For this exercise, the elastic constant C33 and Debye temperature of 16 crystals of space group R3m were calculated with SevenNet-0, using SevenNet 0.13.0, and collected in the table below.

```json
[
  {"crystal": "Ga7As2P5", "C33 (GPa)": 120.67, "elastic Debye temperature (K)": 308},
  {"crystal": "HfTaSiC", "C33 (GPa)": 253.70, "elastic Debye temperature (K)": 338},
  {"crystal": "Si4GeSn2", "C33 (GPa)": 88.55, "elastic Debye temperature (K)": 234},
  {"crystal": "ZrTiGe2O6", "C33 (GPa)": 108.37, "elastic Debye temperature (K)": 345},
  {"crystal": "Co3Ni3Pd", "C33 (GPa)": 342.89, "elastic Debye temperature (K)": 380},
  {"crystal": "CaPt3PbO8", "C33 (GPa)": 144.36, "elastic Debye temperature (K)": 290},
  {"crystal": "Mg2Zn3O5", "C33 (GPa)": 210.74, "elastic Debye temperature (K)": 442},
  {"crystal": "AlAuTeSe", "C33 (GPa)": 48.78, "elastic Debye temperature (K)": 138},
  {"crystal": "GaIn6P7", "C33 (GPa)": 102.56, "elastic Debye temperature (K)": 286},
  {"crystal": "Ga4InN5", "C33 (GPa)": 324.57, "elastic Debye temperature (K)": 496},
  {"crystal": "TaSi7C8", "C33 (GPa)": 407.00, "elastic Debye temperature (K)": 721},
  {"crystal": "NaFe4BiO8", "C33 (GPa)": 96.03, "elastic Debye temperature (K)": 319},
  {"crystal": "Sc2PdPtBi2", "C33 (GPa)": 120.14, "elastic Debye temperature (K)": 163},
  {"crystal": "VSn3TeS7", "C33 (GPa)": 60.75, "elastic Debye temperature (K)": 207},
  {"crystal": "La2PdPtBi2", "C33 (GPa)": 97.15, "elastic Debye temperature (K)": 170},
  {"crystal": "Ge9Pb", "C33 (GPa)": 58.75, "elastic Debye temperature (K)": 148}
]
```

Of all entries, TaSi7C8 had the highest Debye temperature (721 K) and AlAuTeSe the lowest Debye temperature (138 K). Crystals with a higher elastic constant C33 mostly had a higher Debye temperature as well, though the tendency was not strict. This did not hold for Sc2PdPtBi2 and NaFe4BiO8. Although the elastic constant C33 was higher for Sc2PdPtBi2 (120.14 GPa) than for NaFe4BiO8 (96.03 GPa), the Debye temperature of Sc2PdPtBi2 (163 K) was lower than that of NaFe4BiO8 (319 K). We also recorded an exception for CaPt3PbO8 against ZrTiGe2O6. With elastic constant C33 values of 144.36 GPa and 108.37 GPa, CaPt3PbO8 was the one with the higher elastic constant C33, but its Debye temperature (290 K) was lower than that of ZrTiGe2O6 (345 K). For the 3 entries that contain silicon, the mean Debye temperature came to 431 K, whereas the other entries gave 284 K. Calculations of this kind did not show whether all of these crystals can be made, and some of them exist only on paper.